This table collects mean nearest-neighbour distance and effective electron mass for 7 sheets that contain selenium, each calculated with r2SCAN+D3(BJ) in GPAW 26.7.0.

```
crystal           form  mean nearest-neighbour distance (Å)  electron mass (mₑ)
MoSeS         2 layers                                 2.44                 0.5
AlSe          2 layers                                 2.45                 0.4
HfSeS     single layer                                 2.58                 0.4
MoTeSe        2 layers                                 2.60                 0.6
Hf2Se3S   single layer                                 2.60                 0.4
SnSe2         4 layers                                 2.71                 0.3
Bi2Te2Se  single layer                                 3.01                 0.1
```

The largest mean nearest-neighbour distance in the table belongs to Bi2Te2Se, at 3.01 Å, and the smallest to MoSeS, at 2.44 Å. As a rule, the entries with a larger effective electron mass are those with a smaller mean nearest-neighbour distance. The trend does not hold for MoTeSe and AlSe. Although the effective electron mass of MoTeSe is larger (0.6 mₑ versus 0.4 mₑ), its mean nearest-neighbour distance is larger (2.60 Å versus 2.45 Å).